**Calculated minimum optical phonon frequency, maximum zone-centre phonon frequency without LO shift and density of crystals that contain antimony**

The table below lists 14 crystals that contain antimony with their minimum optical phonon frequency, maximum zone-centre phonon frequency without LO shift and density, all calculated with PBEsol in GPAW 26.7.0.

| crystal | structure | min. optical phonon at Γ (cm⁻¹) | max. phonon at Γ, no LO shift (cm⁻¹) | density (g/cm³) |
|---|---|---|---|---|
| NaSbF6 | Fm-3m | −36 | 628 | 2.926 |
| AlBSbAs | P3m1 | 53 | 543 | 4.770 |
| GaBSb2 | P-4m2 | 56 | 512 | 5.914 |
| Ca4Sb2O | I4/mmm | 78 | 349 | 3.999 |
| AlGa3Sb4 | P-4m2 | 48 | 329 | 5.234 |
| Li2AuSb | F-43m | 93 | 318 | 7.968 |
| AlTlSb2 | P-4m2 | 35 | 290 | 6.072 |
| In2SbP | P-4m2 | 47 | 280 | 5.375 |
| Ga3Sb2As | I-4m2 | 50 | 242 | 5.475 |
| GaInSb2 | R3m | 35 | 207 | 5.660 |
| LuNiSb | half-Heusler | 162 | 197 | 10.029 |
| KAg2SbTe4 | I-42m | −31 | 186 | 5.274 |
| GaSb | I-4m2 | 54 | 150 | 6.983 |
| CdAuSb | half-Heusler | 101 | 114 | 10.196 |

The density and the maximum zone-centre phonon frequency without LO shift tend to move in opposite directions in this table. An exception to this is Li2AuSb compared with KAg2SbTe4. Its density is higher (7.968 g/cm³ against 5.274 g/cm³), and still its maximum zone-centre phonon frequency without LO shift (318 cm⁻¹) is higher than that of KAg2SbTe4 (186 cm⁻¹). The extremes of the density are CdAuSb at 10.196 g/cm³ and NaSbF6 at 2.926 g/cm³.

The table lists imaginary phonon frequencies as negative numbers. If one appears, the structure in this form is not stable.